For 7 crystals of space group Cmcm I calculated the density, lattice parameter c and mean nearest-neighbour distance with r2SCAN+D4, using the unnamed code. The results are in the table.

\begin{tabular}{lrrr}
\hline
crystal & density (g/cm³) & c (Å) & mean nearest-neighbour distance (Å) \\
\hline
Ca2AuN & 6.215 & 4.906 & 2.507 \\
KAuS & 5.532 & 6.554 & 2.612 \\
MgSiO3 & 4.135 & 6.641 & 1.840 \\
Mg3SeS2 & 3.244 & 6.215 & 2.599 \\
Ga2O3 & 6.821 & 7.156 & 1.945 \\
AgCNO & 4.216 & 5.820 & 1.433 \\
SrBiIO2 & 6.589 & 5.752 & 2.533 \\
\hline
\end{tabular}

In this set, knowing the mean nearest-neighbour distance of a crystal tells me little about its lattice parameter c. I get the largest lattice parameter c for Ga2O3, at 7.156 Å, and the smallest lattice parameter c for Ca2AuN, at 4.906 Å.